The density of states near the Fermi level, mean nearest-neighbour distance and surface energy of 8 films with (100) faces that contain palladium are given in the table. All of them were obtained from calculations with r2SCAN in VASP.

| crystal | crystal structure | film | DOS within 0.2 eV of the Fermi level (states/eV per atom) | mean nearest-neighbour distance (Å) | surface energy (J/m²) |
|---|---|---|---|---|---|
| SrPd2Ge2(100) | I4/mmm | 6.5 Å | 0.50 | 2.6231 | 0.98 |
| LaPd2Sb2(100) | P4/nmm | 9.3 Å | 0.51 | 2.7318 | 0.79 |
| Ag2PdSn(100) | Pmmn | 4.7 Å | 0.52 | 2.7131 | 0.82 |
| PdPtSiGe(100) | Pmn2_1 | 3.6 Å | 0.59 | 2.4171 | 1.06 |
| Sr2AlPd2(100) | Fdd2 | 10.2 Å | 0.66 | 2.7330 | 0.91 |
| PdIrGe(100) | P4/nmm | 3.8 Å | 0.92 | 2.4894 | 1.58 |
| Ni4Pd(100) | C2/m | 10.8 Å | 1.03 | 2.4267 | 2.03 |
| Pd8Mo(100) | I4/mmm | 8.2 Å | 1.15 | 2.6765 | 1.89 |

- The surface energy and the density of states near the Fermi level mostly move together in this table, with a higher surface energy usually meaning a higher density of states near the Fermi level.
- Compare SrPd2Ge2(100) with Ag2PdSn(100): the surface energy is 0.98 J/m² for SrPd2Ge2(100) and 0.82 J/m² for Ag2PdSn(100), so SrPd2Ge2(100) has the higher surface energy. Even so, its density of states near the Fermi level of 0.50 states/eV per atom is lower than the 0.52 states/eV per atom of Ag2PdSn(100).
- The density of states near the Fermi level is highest for Pd8Mo(100) (1.15 states/eV per atom) and lowest for SrPd2Ge2(100) (0.50 states/eV per atom).